Here we look at 11 point defects in crystals that contain oxygen. For each one the table gives defect formation energy and gap between filled and empty levels, calculated with PBE using CP2K 2026.2.

\begin{tabular}{lrrrr}
\hline
crystal & crystal structure & defect & defect formation energy (eV) & gap between filled and empty levels (eV) \\
\hline
LiTaO3 & R3c & Ta-on-Li antisite, cell of 40 atoms & 4.1 & 0.2 \\
ScInO3 & R32 & Sc-on-In antisite, cell of 40 atoms & -5.1 & 2.9 \\
ZrHfO4 & Pmmn & Zr-on-Hf antisite, cell of 48 atoms & 0.5 & 4.2 \\
AlGaIn2O6 & P-6m2 & O vacancy (next to 3 Al), cell of 29 atoms & 5.9 & 0.0 \\
ZrSO & P4/nmm & H interstitial, cell of 49 atoms & 2.1 & 0.0 \\
SiO2 & Pna2\_1 & O vacancy (site 1 of 2), cell of 23 atoms & 0.8 & 5.8 \\
Sc2AlGaO6 & R3 & Al-on-Sc antisite (site 1 of 2), cell of 40 atoms & 1.7 & 4.2 \\
In2CdO4 & spinel & Cd vacancy, cell of 27 atoms & 5.5 & 0.1 \\
Hf2TiVO8 & Pm & V-on-Hf antisite (site 2 of 2), cell of 24 atoms & 3.8 & 0.4 \\
Zr2HfSiO8 & Cmm2 & O vacancy (site 2 of 4), cell of 23 atoms & 6.4 & 0.2 \\
ZrHf3O8 & Amm2 & Zr interstitial, cell of 25 atoms & 4.3 & 1.0 \\
\hline
\end{tabular}

Most crystals with a larger gap between filled and empty levels have a lower defect formation energy. This is a tendency, not a strict rule. Not every pair fits. Compare the O vacancy in Zr2HfSiO8 (gap between filled and empty levels 0.2 eV, defect formation energy 6.4 eV) with the H interstitial in ZrSO (gap between filled and empty levels 0.0 eV, defect formation energy 2.1 eV). The gap between filled and empty levels is larger for the O vacancy in Zr2HfSiO8, and yet the defect formation energy is higher. The O vacancy in Zr2HfSiO8 has the highest defect formation energy in the table, 6.4 eV. At the other end, the Sc-on-In antisite in ScInO3 has the lowest defect formation energy, -5.1 eV.